Here, 13 crystals of two elements are listed with their minimum optical phonon frequency, shear modulus and Debye temperature. Each value was computed with PBE in VASP.

| crystal | min. optical phonon at Γ (cm⁻¹) | shear modulus (GPa) | elastic Debye temperature (K) |
|---|---|---|---|
| NiAg3 (Cmmm) | 43.14 | 35 | 250 |
| CdS2 (Pa-3) | 48.30 | 22 | 263 |
| Cu5W (P6_322) | 51.13 | 46 | 296 |
| Co2Ag (CdI2 type) | 66.10 | 63 | 364 |
| LiCl (wurtzite) | 74.15 | 9 | 281 |
| Si7Ge (P-4m2) | 106.11 | 61 | 571 |
| OsAs2 (Pnnm) | 127.73 | 119 | 422 |
| Pd3Ir (Cu3Au type) | 132.07 | 84 | 330 |
| PdO (P4_2/mmc) | 150.28 | 35 | 304 |
| SiO2 (P4_2/mnm) | 223.28 | 202 | 1146 |
| Mg2Si (antifluorite) | 255.99 | 46 | 568 |
| Li2Se (antifluorite) | 272.43 | 26 | 381 |
| VN (WC type) | 544.93 | 259 | 1028 |

The Debye temperature and the shear modulus seem to rise together. There may be exceptions to this. Comparing Mg2Si and Pd3Ir shows an exception. The Debye temperature is higher for Mg2Si (568 K) than for Pd3Ir (330 K). The shear modulus, however, is lower for Mg2Si (46 GPa) than for Pd3Ir (84 GPa). Li2Se and Cu5W are another exception. Li2Se has the higher Debye temperature, with 381 K against 296 K. Still, its shear modulus of 26 GPa is lower than the 46 GPa of Cu5W. The shear modulus ranges from 9 GPa for LiCl to 259 GPa for VN.